This table collects our PET-MAD-S 1.6 results for the Young's modulus and mean nearest-neighbour distance of 15 crystals of two elements. We run all calculations in UPET 0.3.1.

| crystal | structure | Young's modulus (GPa) | mean nearest-neighbour distance (Å) |
|---|---|---|---|
| PtRu7 | Fmm2 | 356.26 | 2.6494 |
| FeSe2 | Pnnm | 216.28 | 2.3653 |
| Cu5Mo | P6_322 | 139.69 | 2.5578 |
| Nb3S4 | P6_3/m | 130.84 | 2.4873 |
| Si3Ge | P-4m2 | 129.13 | 2.3702 |
| Si11Sn | P3m1 | 123.99 | 2.3805 |
| ThZn2 | P6/mmm | 88.92 | 2.8268 |
| ZnS | zinc blende | 88.45 | 2.3342 |
| LuSe | rock salt | 87.82 | 2.8113 |
| TiGe | P6_3/mmc | 82.92 | 2.5165 |
| Th2Zn | I4/mcm | 69.74 | 3.0485 |
| Na3P | I4/mmm | 42.55 | 2.9869 |
| LiAs | P4/mmm | 39.74 | 2.8248 |
| Ca3Al | Fm-3m | 36.74 | 3.4323 |
| Sr3In | Fm-3m | 19.29 | 3.7124 |

We see Young's modulus and mean nearest-neighbour distance move in opposite directions in most rows: a crystal with a higher Young's modulus usually has a smaller mean nearest-neighbour distance. PtRu7 and ZnS go against this tendency. The Young's modulus of PtRu7 is higher (356.26 GPa against 88.45 GPa), yet its mean nearest-neighbour distance is larger (2.6494 Å against 2.3342 Å). The mean nearest-neighbour distance is largest for Sr3In, at 3.7124 Å, and smallest for ZnS, at 2.3342 Å.